For 7 point defects in crystals that contain sulfur, the maximum gap near the Fermi level and maximum atomic spin moment listed in the table are results of calculations carried out with SIESTA at the vdW-DF-cx level. The structures had been optimised beforehand with PBE+D3(BJ), a different method from that of the present calculations.

| crystal | crystal structure | defect | max. gap near the Fermi level (eV) | max. spin moment of an atom (μB) |
|---|---|---|---|---|
| MoS2 | P6_3/mmc | Mo interstitial, cell of 25 atoms | 0.21 | 0.03 |
| SnS2 | CdI2 type | Sn vacancy, cell of 26 atoms | 0.25 | 0.44 |
| Al4Se3S | P3m1 | Fe-doped, cell of 32 atoms | 0.29 | 2.91 |
| La4Te3S3 | R3m | Sb-doped, cell of 30 atoms | 0.30 | 0.58 |
| WMo2S6 | Cm | Mo vacancy (site 1 of 2), cell of 26 atoms | 0.63 | 0.00 |
| NbS2Cl2 | C2/m | S-on-Cl antisite, cell of 30 atoms | 0.83 | 0.34 |
| SiS2 | P2_1/c | B-doped, cell of 36 atoms | 2.57 | 0.27 |

The maximum atomic spin moment spans the range from 0.00 μB for the Mo vacancy in WMo2S6 to 2.91 μB for Fe-doped Al4Se3S. No consistent connection between the maximum atomic spin moment and the maximum gap near the Fermi level emerges from these data.